## Density and band gap of crystals of space group P3m1

Using VASP 6.6.1 with r2SCAN+D3(BJ), density and band gap were calculated for 10 crystals of space group P3m1. The table gives the results.

| crystal | density (g/cm³) | band gap (eV) |
|---|---|---|
| TaReTe2S2 | 8.611 | 0.000 |
| BiSbTe3 | 7.014 | 0.425 |
| TaMoSe2S2 | 6.918 | 0.000 |
| TaW2SnS8 | 6.607 | 0.000 |
| Nb2Mo2Se3S5 | 5.484 | 0.000 |
| Ti3TeSe5 | 5.422 | 0.000 |
| ZrSnSe3S | 5.256 | 0.872 |
| Ga7InSe7S | 4.987 | 1.341 |
| Al2GaAs3 | 4.282 | 1.678 |
| ZrSnS4 | 4.075 | 1.347 |

Crystals with a higher density mostly have a smaller band gap, though not in every case. BiSbTe3 and Nb2Mo2Se3S5 go against this: BiSbTe3 has the higher density (7.014 g/cm³ against 5.484 g/cm³), yet its band gap is larger, 0.425 eV against 0.000 eV. Splitting the table, the 3 crystals that contain tantalum give a mean band gap of 0.000 eV, and the remaining ones 0.809 eV.